Crystals that contain cadmium: effective hole mass and effective electron mass

For 6 crystals that contain cadmium we have calculated the effective hole mass and effective electron mass with r2SCAN+D3(BJ)-ATM, using the unnamed code, and the results are collected in the following table. Before these calculations were made, the crystal structures had been relaxed with a different method, r2SCAN. Only the mean atomic mass stands apart from the calculated values, because it is determined by the formula.

```
crystal     structure  hole mass (mₑ)  mean atomic mass (u)  electron mass (mₑ)
Zn5Cd2S7          R3m            0.61                  55.4                0.19
GaCd2AgS4       I-42m            0.55                  66.3                0.16
BaCdSO           Cmcm            0.72                  74.4                0.26
Zn5Cd2Se7         R3m            0.40                  78.9                0.12
GaCd2AgSe4      I-42m            0.28                  89.8                0.10
Zn5Cd2Te7         R3m            0.31                 103.2                0.11
```

In the table, BaCdSO has the largest effective hole mass and GaCd2AgSe4 the smallest, with values of 0.72 mₑ and 0.28 mₑ respectively. If we sort the crystals by effective electron mass, they stand in exactly the same order as when sorted by effective hole mass, without a single exception. Averaging over the 3 crystals that contain sulfur, we obtain an effective hole mass of 0.63 mₑ, whereas the rest of the table gives 0.33 mₑ.